# Values of effective electron mass, mean nearest-neighbour distance, minimum direct gap and density in crystals of three elements

The effective electron mass, mean nearest-neighbour distance, minimum direct gap and density of 7 crystals of three elements are given in the table. All of them were obtained from calculations with optB88-vdW in CP2K.

```
crystal          structure  electron mass (mₑ)  mean nearest-neighbour distance (Å)  minimum direct gap (eV)  density (g/cm³)
CsSnCl3   cubic perovskite                0.20                               3.0330                      1.0             3.38
CsGeCl3   cubic perovskite                0.19                               2.8724                      1.1             3.47
SnPO3                 C2/m                0.53                               1.7098                      1.9             3.95
CsPbCl3   cubic perovskite                0.27                               3.0795                      2.1             4.03
Sc2TeSe2               R3m                0.51                               2.7519                      1.1             4.75
BaTiO3    cubic perovskite                0.59                               2.1822                      1.9             5.91
Hf3Se5S                 R3                0.50                               2.6252                      1.3             7.05
```

- The effective electron mass and the mean nearest-neighbour distance mostly move in opposite directions here, with a larger effective electron mass usually meaning a smaller mean nearest-neighbour distance.
- Compare CsPbCl3 with CsGeCl3: the effective electron mass is 0.27 mₑ for CsPbCl3 and 0.19 mₑ for CsGeCl3, so CsPbCl3 has the larger effective electron mass. Even so, its mean nearest-neighbour distance of 3.0795 Å is larger than the 2.8724 Å of CsGeCl3.
- The effective electron mass is largest for BaTiO3 (0.59 mₑ) and smallest for CsGeCl3 (0.19 mₑ).
- Take CsGeCl3 0.19 mₑ, CsSnCl3 0.20 mₑ, CsPbCl3 0.27 mₑ. Only one element is replaced each time, by the next one down the same group, and the effective electron mass goes up at each step.
- Averaged over the 3 crystals that contain chlorine, the effective electron mass is 0.22 mₑ. For the remaining crystals the mean is 0.53 mₑ.